Crystals of space group P4/mmm, calculated mean nearest-neighbour distance and minimum direct gap

Entries: 13 crystals of space group P4/mmm. For each, mean nearest-neighbour distance and minimum direct gap as calculated with WC (GPAW).

```
crystal     mean nearest-neighbour distance (Å)  minimum direct gap (eV)
Mg3ZnO4                                    2.11                    3.517
LaAl2BiO6                                  2.04                    3.214
Mg2ZnCdO4                                  2.20                    2.273
BaZrGa2O6                                  2.07                    2.140
BaZrAl2O6                                  2.00                    2.105
SrLi4Se2I2                                 2.69                    2.060
K2TaNbO6                                   2.15                    1.957
Cs2TaNbO6                                  2.22                    1.354
ZrSF2                                      2.16                    1.258
K2PdBr4                                    2.71                    1.197
SrCa2PN                                    2.57                    0.341
SrCa2AsN                                   2.60                    0.263
SrCa2SbN                                   2.65                    0.211
```

The largest minimum direct gap belongs to Mg3ZnO4 (3.517 eV) and the smallest to SrCa2SbN (0.211 eV). In most rows a larger minimum direct gap goes with a smaller mean nearest-neighbour distance.

Mg3ZnO4 and BaZrAl2O6 go against the trend. Minimum direct gap: 3.517 eV and 2.105 eV. Mean nearest-neighbour distance: 2.11 Å and 2.00 Å, so the mean nearest-neighbour distance of Mg3ZnO4 is larger. Averaged over the 3 crystals that contain calcium, the minimum direct gap is 0.272 eV. Over the rest it is 2.107 eV. Replacing one element down its group lowers the minimum direct gap each time: SrCa2PN 0.341 eV, SrCa2AsN 0.263 eV, SrCa2SbN 0.211 eV.

Not all of these crystals are necessarily makeable. This type of calculation does not decide that, and some exist only on paper.